## Results for crystals that contain oxygen: minimum direct gap and effective electron mass

Calculated minimum direct gap and effective electron mass for 9 crystals that contain oxygen are tabulated here. Method: LDA, program: VASP. The crystal structures had been relaxed with PBE before these calculations. Only the mean atomic mass is not computed here. It is derived from the formula.

```json
[
  {"crystal": "Sn3Se2O4 (C2)", "mean atomic mass (u)": 64, "minimum direct gap (eV)": 0.736, "electron mass (mₑ)": 0.3},
  {"crystal": "SrCaZr2O6 (P4/mmm)", "mean atomic mass (u)": 41, "minimum direct gap (eV)": 3.504, "electron mass (mₑ)": 0.5},
  {"crystal": "BaHfAl2O6 (R32)", "mean atomic mass (u)": 47, "minimum direct gap (eV)": 3.024, "electron mass (mₑ)": 0.5},
  {"crystal": "HfSi2O6 (C222)", "mean atomic mass (u)": 37, "minimum direct gap (eV)": 4.938, "electron mass (mₑ)": 0.6},
  {"crystal": "SiO2 (I4/mmm)", "mean atomic mass (u)": 20, "minimum direct gap (eV)": 5.242, "electron mass (mₑ)": 0.6},
  {"crystal": "SrHfAl2O6 (R32)", "mean atomic mass (u)": 42, "minimum direct gap (eV)": 3.528, "electron mass (mₑ)": 0.6},
  {"crystal": "Li2TaAsO6 (R-3)", "mean atomic mass (u)": 37, "minimum direct gap (eV)": 3.025, "electron mass (mₑ)": 0.7},
  {"crystal": "ZrSiGeO6 (P2)", "mean atomic mass (u)": 32, "minimum direct gap (eV)": 4.333, "electron mass (mₑ)": 0.8},
  {"crystal": "TiSiN2O (Cm)", "mean atomic mass (u)": 24, "minimum direct gap (eV)": 1.944, "electron mass (mₑ)": 1.8}
]
```

The effective electron mass ranges from 0.3 mₑ for Sn3Se2O4 to 1.8 mₑ for TiSiN2O. Where the effective electron mass is larger, the mean atomic mass is lower in most cases.

Li2TaAsO6 and SiO2 run against this: Li2TaAsO6 has the larger effective electron mass (0.7 mₑ against 0.6 mₑ), yet its mean atomic mass is higher, 37 u against 20 u. Mean effective electron mass: 0.9 mₑ for the 4 crystals that contain silicon, 0.5 mₑ for the rest.